### Crystals that contain vanadium compared by volume per atom and maximum zone-centre phonon frequency without LO shift

The table lists volume per atom and maximum zone-centre phonon frequency without LO shift for 15 crystals that contain vanadium, all calculated at the PET-OMat-S level with UPET 0.3.1.

| crystal | volume per atom (Å³) | max. phonon at Γ, no LO shift (cm⁻¹) |
|---|---|---|
| VRh (CsCl type) | 14.053 | 87 |
| V2Te3 (R-3) | 25.051 | 221 |
| V4AlPd2Bi (Cm) | 15.707 | 302 |
| V2Se8I (I422) | 27.352 | 331 |
| TaVAsP (Imm2) | 15.667 | 375 |
| Ta3V8W (R3m) | 14.925 | 382 |
| VWSi4 (Cmmm) | 13.343 | 417 |
| KBaV2O6 (Fm-3m) | 12.098 | 480 |
| Hf3VN4 (Pm-3m) | 11.175 | 529 |
| VC (Cmcm) | 8.435 | 582 |
| VIn3O6 (R3) | 12.608 | 596 |
| BiVO4 (Cmmm) | 13.335 | 648 |
| Li3VNi3O8 (R-3m) | 9.610 | 652 |
| V2Si3CN4 (R-3m) | 9.080 | 750 |
| Zr3VO8 (Immm) | 12.415 | 751 |

Sorting by maximum zone-centre phonon frequency without LO shift puts the crystals roughly, but not strictly, in order of falling volume per atom. Compare Zr3VO8 with VC. The maximum zone-centre phonon frequency without LO shift of Zr3VO8 is 751 cm⁻¹, that of VC 582 cm⁻¹, and yet the volume per atom of Zr3VO8 (12.415 Å³) is larger than that of VC (8.435 Å³). V2Se8I is a further exception: its maximum zone-centre phonon frequency without LO shift of 331 cm⁻¹ is higher than the 87 cm⁻¹ of VRh, yet its volume per atom, 27.352 Å³, is larger than that of VRh (14.053 Å³). Of all entries, V2Se8I has the largest volume per atom (27.352 Å³) and VC the smallest (8.435 Å³).